The table lists mean nearest-neighbour distance, electron affinity, surface energy and minimum direct gap for 10 films with (11-20) faces. All values were calculated with r2SCAN in the unnamed plane-wave code.

| crystal | crystal structure | film | mean nearest-neighbour distance (Å) | electron affinity (eV) | surface energy (J/m²) | minimum direct gap (eV) |
|---|---|---|---|---|---|---|
| LiAlO2(11-20) | R-3m | 14.0 Å | 1.90 | 1.78 | 2.31 | 4.28 |
| CuScO2(11-20) | P6_3/mmc | 4.8 Å | 1.87 | 1.89 | 1.30 | 2.29 |
| Zn2BeTeSe2(11-20) | P3m1 | 8.0 Å | 2.33 | 3.29 | 0.41 | 2.58 |
| MgZnSe2(11-20) | R3m | 8.3 Å | 2.44 | 3.39 | 0.46 | 2.85 |
| Ga4SbAsP2(11-20) | R3m | 4.1 Å | 2.35 | 3.61 | 0.52 | 2.07 |
| CdTe(11-20) | wurtzite | 11.7 Å | 2.80 | 3.70 | 0.24 | 1.93 |
| Al2CS(11-20) | R3m | 8.7 Å | 2.00 | 3.76 | 1.31 | 1.10 |
| Zn3Hg2S5(11-20) | R3m | 3.9 Å | 2.30 | 3.77 | 0.27 | 2.30 |
| GaInBiAs(11-20) | R3m | 8.8 Å | 2.56 | 3.82 | 0.45 | 0.82 |
| CdHgTeSe(11-20) | P3m1 | 6.8 Å | 2.66 | 4.15 | 0.19 | 1.57 |

The minimum direct gap spans from 0.82 eV for GaInBiAs(11-20) to 4.28 eV for LiAlO2(11-20). Sorting by electron affinity roughly reverses the order by minimum direct gap. The crystals with a larger electron affinity mostly show a smaller minimum direct gap. MgZnSe2(11-20) goes against this trend. Its electron affinity is larger than that of CuScO2(11-20), 3.39 eV against 1.89 eV. Yet its minimum direct gap is larger, 2.85 eV against 2.29 eV. Zn3Hg2S5(11-20) and GaInBiAs(11-20) match closely in electron affinity (3.77 eV, 3.82 eV). They part clearly in minimum direct gap (2.30 eV, 0.82 eV).